## Computed volume per atom, density and formation energy of crystals that contain silicon

For 13 crystals that contain silicon, the table gives the volume per atom, density and formation energy, as calculated with PBE in VASP. The mean atomic mass is not a calculated result. It follows from the formula.

| crystal | structure | volume per atom (Å³) | mean atomic mass (u) | density (g/cm³) | formation energy (eV/atom) |
|---|---|---|---|---|---|
| Si5GeSn2 | Cm | 24.3 | 56.31 | 3.9 | 0.13 |
| Ca2Cd3Si | R-3m | 24.1 | 74.25 | 5.1 | -0.24 |
| Si6GePb | P3m1 | 22.9 | 56.04 | 4.1 | 0.20 |
| Si5Sn | P3m1 | 22.7 | 43.19 | 3.2 | 0.11 |
| Zr3Ti5Si8 | Pmm2 | 16.1 | 46.11 | 4.7 | -0.53 |
| Pd6SiGe2 | P-62c | 15.1 | 90.21 | 9.9 | -0.57 |
| VPd2PtSi4 | Pm | 14.8 | 71.40 | 8.0 | -0.49 |
| MoSiGe | Cmmm | 14.5 | 65.55 | 7.5 | -0.28 |
| Si2CN4 | Aea2 | 13.5 | 17.74 | 2.2 | -0.69 |
| Co4CuSi7 | P-43m | 13.0 | 41.32 | 5.3 | -0.35 |
| Co3PtSi4 | Pm | 12.6 | 60.53 | 8.0 | -0.58 |
| Co2PtRuSi4 | R-3m | 12.5 | 65.79 | 8.7 | -0.35 |
| ZrSi2PbO8 | Pmmm | 11.2 | 40.22 | 6.0 | -2.03 |

Crystals with a larger volume per atom mostly have a higher formation energy as well. Counterexample: Pd6SiGe2 and Co4CuSi7. Volume per atom: 15.1 Å³ and 13.0 Å³. Formation energy: -0.57 eV/atom and -0.35 eV/atom. So Pd6SiGe2 has the larger volume per atom and yet the lower formation energy. Likewise, Zr3Ti5Si8 has a larger volume per atom than MoSiGe (16.1 Å³ compared with 14.5 Å³), whereas its formation energy is lower (-0.53 eV/atom compared with -0.28 eV/atom). Volume per atom: maximum 24.3 Å³ (Si5GeSn2), minimum 11.2 Å³ (ZrSi2PbO8). Mean volume per atom: 12.7 Å³ for the 3 crystals that contain cobalt, 17.9 Å³ for the rest.